## Calculated surface energy and mean nearest-neighbour distance of films with (110) faces that contain carbon

Listed below are 16 films with (110) faces that contain carbon together with their surface energy and mean nearest-neighbour distance, as calculated in MACE at the MACE-MPA-0 level.

```
crystal        crystal structure    film  surface energy (J/m²)  mean nearest-neighbour distance (Å)
Hf2CN(110)                P4/mmm   6.9 Å                   1.77                                2.249
ZrTaC2(110)               P4/mmm   6.8 Å                   1.98                                2.237
ZrHfC2(110)               P4/mmm   4.6 Å                   2.03                                2.230
ZrAlC2(110)               P4/mmm  11.4 Å                   1.22                                2.217
NbC(110)               rock salt  14.3 Å                   2.44                                2.201
TaC(110)               rock salt  11.1 Å                   2.65                                2.179
TiTaC2(110)               P4/mmm  11.0 Å                   2.01                                2.141
TaNbC2(110)               P4/mmm   4.5 Å                   1.86                                2.138
HfTiC2(110)               P4/mmm   4.5 Å                   1.98                                2.130
HfTi2CN2(110)             I4/mmm   8.8 Å                   1.54                                2.111
TiC(110)               rock salt   7.6 Å                   3.47                                2.082
Nb6C5(110)                  C2/m   4.5 Å                   2.39                                2.073
W6C5(110)                   C2/m   4.4 Å                   2.53                                2.051
Mo6C5(110)                  C2/m   4.4 Å                   2.32                                2.019
TiCr2WC2(110)               P4mm   6.4 Å                   2.30                                1.962
BC2N(110)                 P222_1   5.1 Å                   1.41                                1.389
```

Of the crystals listed, Hf2CN(110) has the largest mean nearest-neighbour distance (2.249 Å) and BC2N(110) the smallest (1.389 Å). We find no clear pattern linking the surface energy to the mean nearest-neighbour distance in this set. The crystals ZrAlC2(110) and NbC(110) have nearly the same mean nearest-neighbour distance (2.217 Å and 2.201 Å) but clearly different surface energies (1.22 J/m² and 2.44 J/m²).